I calculated the elastic constant C33 and volume per atom of 9 crystals that contain phosphorus with PET-OMat-S in UPET 0.3.1, and the results are in the table below.

| crystal | structure | C33 (GPa) | volume per atom (Å³) |
|---|---|---|---|
| Ta3P2C | R32 | 404.90 | 14.6 |
| Li2TaPO6 | P4/m | 422.74 | 9.7 |
| MgRuP2 | R3m | 94.72 | 20.8 |
| Al4AsP2N | R3m | 193.97 | 18.7 |
| Ga2BP3 | I-4m2 | 175.03 | 17.5 |
| AlGa4P3N2 | R3m | 220.72 | 16.8 |
| ZrCo3P2 | P6/mmm | 366.62 | 12.5 |
| Al3GaB2P6 | P31m | 238.32 | 17.5 |
| Ga6SbP5 | P3m1 | 149.50 | 22.2 |

Of all the crystals here, Ga6SbP5 has the largest volume per atom (22.2 Å³), while Li2TaPO6 has the smallest (9.7 Å³). As a rule, a larger volume per atom goes with a lower elastic constant C33 in this table, with some exceptions. Ta3P2C and ZrCo3P2 go against this. The volume per atom of Ta3P2C is larger (14.6 Å³ against 12.5 Å³), but its elastic constant C33 is higher than that of ZrCo3P2 (404.90 GPa against 366.62 GPa).